# Density of states near the Fermi level and work function of films that contain palladium

The 8 films that contain palladium in this table are compared by density of states near the Fermi level and work function. The calculations used LDA and were run in GPAW. All calculations used structures previously relaxed with PBE.

\begin{tabular}{lrrrr}
\hline
crystal & crystal structure & film & DOS within 0.2 eV of the Fermi level (states/eV per atom) & work function (eV) \\
\hline
AuPd(100) & P4/nmm & 7.2 Å & 0.971 & 5.38 \\
CoPd(111) & – & 8 Å, Pd at the surface & 0.942 & 5.47 \\
FeCoPd(0001) & – & 12 Å, Pd at the surface & 0.923 & 5.26 \\
TiAlPdAs(100) & Pmn2\_1 & 9.0 Å & 0.780 & 4.40 \\
CoPdO2(11-20) & R-3m & 8.6 Å & 0.584 & 5.08 \\
PdBi2(110) & C2/m & 8.2 Å & 0.490 & 4.43 \\
PdPtSiGe(100) & Pmn2\_1 & 7.2 Å & 0.398 & 4.93 \\
Pd2SiGe(100) & Pmn2\_1 & 5.2 Å & 0.373 & 4.82 \\
\hline
\end{tabular}

The work function is largest for CoPd(111) (5.47 eV) and smallest for TiAlPdAs(100) (4.40 eV). As a rule, a larger work function goes with a higher density of states near the Fermi level, though not in every case. Compare PdPtSiGe(100) (work function 4.93 eV, density of states near the Fermi level 0.398 states/eV per atom) with TiAlPdAs(100) (work function 4.40 eV, density of states near the Fermi level 0.780 states/eV per atom). The work function is larger for PdPtSiGe(100), but the density of states near the Fermi level is lower, contrary to the tendency.